### A worked example: work function and net spin moment per atom in films that contain cobalt

Each row of the table is one of 9 films that contain cobalt, and the columns give the work function and net spin moment per atom. These values were obtained by calculation with vdW-DF2 in SIESTA. The structures used here were relaxed beforehand with PBEsol, another method.

<table>
<tr><th>crystal</th><th>crystal structure</th><th>film</th><th>work function (eV)</th><th>net moment per atom (μB)</th></tr>
<tr><td>Co2Ni(0001)</td><td>CdI2 type</td><td>12.0 Å</td><td>5.07</td><td>1.32</td></tr>
<tr><td>CoRh(10-10)</td><td>NiAs type</td><td>4.5 Å</td><td>5.06</td><td>1.27</td></tr>
<tr><td>Co2Ni3(0001)</td><td>–</td><td>10 Å, Co at the surface</td><td>4.96</td><td>1.07</td></tr>
<tr><td>Fe2CoNi(110)</td><td>Pmmm</td><td>4.0 Å</td><td>4.73</td><td>1.95</td></tr>
<tr><td>MnCo2Si(110)</td><td>Heusler</td><td>7.9 Å</td><td>4.68</td><td>1.13</td></tr>
<tr><td>CoNiPd(11-20)</td><td>P3m1</td><td>7.8 Å</td><td>4.53</td><td>0.94</td></tr>
<tr><td>Mn2CoPd(110)</td><td>P4/mmm</td><td>8.3 Å</td><td>4.48</td><td>2.28</td></tr>
<tr><td>Co4Ni(100)</td><td>C2/m</td><td>7.1 Å</td><td>4.46</td><td>1.49</td></tr>
<tr><td>Co3Ni2Ru(11-20)</td><td>P3m1</td><td>7.6 Å</td><td>4.28</td><td>1.07</td></tr>
</table>

The net spin moment per atom and the work function do not follow each other in any clear way across these crystals. Of all the crystals listed, Mn2CoPd(110) has the largest net spin moment per atom and CoNiPd(11-20) the smallest net spin moment per atom, with 2.28 μB and 0.94 μB.